# The Young's modulus, Poisson's ratio, bulk modulus and Debye temperature of crystals that contain oxygen

Listed below are the Young's modulus, Poisson's ratio, bulk modulus and Debye temperature of 11 crystals that contain oxygen, as calculated in the unnamed plane-wave code with PBEsol.

| crystal | structure | Young's modulus (GPa) | Poisson's ratio | bulk modulus (GPa) | elastic Debye temperature (K) |
|---|---|---|---|---|---|
| Ga3As2PO12 | C2 | 55.8 | 0.24 | 35.4 | 330.26 |
| Ba3GaO5 | I4/mcm | 87.4 | 0.31 | 76.2 | 301.92 |
| ZnBi2O6 | Pmn2_1 | 111.2 | 0.29 | 88.8 | 324.75 |
| SrCaMg2O8 | P-1 | 101.9 | 0.34 | 108.1 | 476.51 |
| ZnCuO2 | P-4m2 | 81.0 | 0.41 | 145.2 | 332.46 |
| Sc2O3 | R-3 | 212.6 | 0.26 | 150.2 | 680.01 |
| LuYO3 | R3c | 179.5 | 0.30 | 153.4 | 420.06 |
| SrTaNO2 | Pmc2_1 | 238.0 | 0.27 | 169.8 | 482.07 |
| Ba2TaAlO6 | P4/mmm | 280.9 | 0.23 | 172.0 | 549.41 |
| YScGa2O6 | R3 | 193.3 | 0.32 | 179.8 | 544.84 |
| TiO2 | P2_1/c | 261.4 | 0.28 | 196.8 | 734.49 |

- A tendency can be observed for the Young's modulus to be higher in crystals whose bulk modulus is higher, though not without exceptions.
- Compared with ZnBi2O6, ZnCuO2 has the higher bulk modulus (145.2 GPa against 88.8 GPa) and nevertheless the lower Young's modulus (81.0 GPa against 111.2 GPa), contrary to the tendency.
- A further exception is found for YScGa2O6 and SrTaNO2. Although YScGa2O6 has the higher bulk modulus (179.8 GPa against 169.8 GPa), its Young's modulus of 193.3 GPa is lower than that of SrTaNO2, which is 238.0 GPa.
- Among the 3 crystals that contain gallium, the bulk modulus averages 97.1 GPa, whereas the remaining crystals average 148.0 GPa.
- Of the crystals in the table, TiO2 has the highest bulk modulus (196.8 GPa) and Ga3As2PO12 the lowest (35.4 GPa).